**Calculated volume per atom and density for crystals of space group Pm-3m**

The table below lists volume per atom and density for 11 crystals of space group Pm-3m, calculated with SevenNet-0 in SevenNet. The mean atomic mass is not a calculated result. It follows from the formula.

| crystal | volume per atom (Å³) | density (g/cm³) | mean atomic mass (u) |
|---|---|---|---|
| Co3SnC | 11.341 | 9.005 | 61.5 |
| ZnNi3N | 10.508 | 8.074 | 51.1 |
| YIn3N4 | 13.609 | 7.464 | 61.2 |
| Gd3AlC | 24.055 | 7.051 | 102.1 |
| Zr4CN3 | 12.524 | 6.943 | 52.4 |
| Zr3TiN4 | 11.768 | 6.660 | 47.2 |
| Ge | 19.534 | 6.174 | 72.6 |
| Sc3PbB | 20.585 | 5.693 | 70.6 |
| NiPd3Si8 | 15.866 | 5.256 | 50.2 |
| Sn4SeS3 | 25.733 | 5.243 | 81.2 |
| Mg3NiO4 | 9.565 | 4.245 | 24.5 |

Volume per atom is largest for Sn4SeS3 (25.733 Å³) and smallest for Mg3NiO4 (9.565 Å³). The table shows a tendency for volume per atom to be larger where mean atomic mass is higher. Compare Co3SnC and NiPd3Si8: Co3SnC has the higher mean atomic mass (61.5 u, 50.2 u), yet its volume per atom of 11.341 Å³ is smaller than that of NiPd3Si8, 15.866 Å³. The 4 crystals that contain nitrogen have a mean volume per atom of 12.102 Å³. The others average 18.097 Å³.